# Calculated band gaps, crystals that contain caesium

This table holds band gaps of 17 crystals that contain caesium. None of it is measured. I calculated everything with G0W0@PBE in VASP 6.6.1. The geometries come from an earlier r2SCAN relaxation. The mean atomic mass is not a calculated result. It follows from the formula.

```
crystal,structure,mean atomic mass (u),band gap (eV)
CsRbNaYCl6,F-43m,54.30,7.69
Cs2LiYCl6,Fm-3m,57.44,7.75
Cs2PtF6,P-3m1,63.88,6.45
CsNaYTlCl6,F-43m,66.19,6.60
Cs2TeCl6,Fm-3m,67.35,4.33
CsBiF4,R-3m,69.65,7.08
CsKMgSe2,P-4m2,70.85,2.78
Cs2PtCl6,Fm-3m,74.84,4.35
CsF,rock salt,75.95,8.25
Cs2PbCl6,Fm-3m,76.19,3.08
Cs2ZrBr6,Fm-3m,92.94,5.10
Cs2PtC2,P-3m1,96.98,1.74
CsPbBrCl2,P4/mmm,98.18,2.90
CsGeIBr2,Amm2,98.45,1.63
CsGeI3,R3m,117.25,1.56
CsI,rock salt,129.91,6.15
CsAuSe,Cmcm,136.28,2.89
```

Of all entries, CsF has the largest band gap (8.25 eV) and CsGeI3 the smallest (1.56 eV). A larger band gap tends to go with a lower mean atomic mass, though not in every case. CsI and CsKMgSe2 go against this. CsI has the larger band gap (6.15 eV against 2.78 eV), yet its mean atomic mass is higher: 129.91 u against 70.85 u. A further case is CsF and Cs2PtF6. CsF has a larger band gap than Cs2PtF6 (8.25 eV vs. 6.45 eV), while its mean atomic mass is higher (75.95 u vs. 63.88 u). I split the table: 3 crystals contain yttrium, with a mean band gap of 7.35 eV. The rest have a mean of 4.16 eV. The band gap hardly differs between CsPbBrCl2 (2.90 eV) and CsAuSe (2.89 eV). The mean atomic mass does: 98.18 u against 136.28 u.